Calculated values of maximum gap near the Fermi level, outward shift of the neighbours, defect formation energy and maximum shift of a host atom for point defects in crystals that contain germanium

The table lists the maximum gap near the Fermi level, outward shift of the neighbours, defect formation energy and maximum shift of a host atom of 8 point defects in crystals that contain germanium, which we calculate with r2SCAN+D3(BJ)-ATM in the unnamed code.

\begin{tabular}{lrrrrrr}
\hline
crystal & crystal structure & defect & max. gap near the Fermi level (eV) & mean outward shift of neighbours (Å) & defect formation energy (eV) & max. shift of a host atom (Å) \\
\hline
GeSnO4 & Cmmm & Sn vacancy, cell of 23 atoms & 1.02 & 0.04 & 12.07 & 0.14 \\
MgGa2GeN4 & I-4 & Mg vacancy, cell of 39 atoms & 1.68 & 0.09 & 6.94 & 0.09 \\
SiGeSn2O8 & P2 & Ge-on-Si antisite, cell of 48 atoms & 2.97 & 0.08 & 3.02 & 0.09 \\
CuGeF6 & P-1 & Cu-on-Ge antisite, cell of 32 atoms & 2.54 & 0.11 & 5.93 & 0.28 \\
ScInSiGeO7 & P1 & O vacancy (site 6 of 7), cell of 32 atoms & 2.72 & -0.11 & 5.92 & 0.60 \\
CuIrGeS4 & Imma & Cu vacancy, cell of 27 atoms & 0.94 & -0.01 & 1.27 & 0.08 \\
SiGe9 & I-4 & Ge-on-Si antisite, cell of 40 atoms & 0.56 & 0.04 & -0.03 & 0.04 \\
GeO2 & P3\_221 & O vacancy, cell of 26 atoms & 4.18 & -0.26 & 3.41 & 0.34 \\
\hline
\end{tabular}

Of all entries, the O vacancy in GeO2 shows the largest maximum gap near the Fermi level (4.18 eV) and the Ge-on-Si antisite in SiGe9 the smallest maximum gap near the Fermi level (0.56 eV). We see maximum shift of a host atom and maximum gap near the Fermi level move together in most rows: a crystal with a larger maximum shift of a host atom usually has a larger maximum gap near the Fermi level.

The Cu-on-Ge antisite in CuGeF6 and the Ge-on-Si antisite in SiGeSn2O8 go against this tendency: the Cu-on-Ge antisite in CuGeF6 has the larger maximum shift of a host atom (0.28 Å against 0.09 Å), yet its maximum gap near the Fermi level is smaller, 2.54 eV against 2.97 eV. The 4 crystals that contain oxygen have a mean maximum gap near the Fermi level of 2.72 eV, the others one of 1.43 eV. Each defect is neutral, and its energy counts atoms exchanged with the pure elements.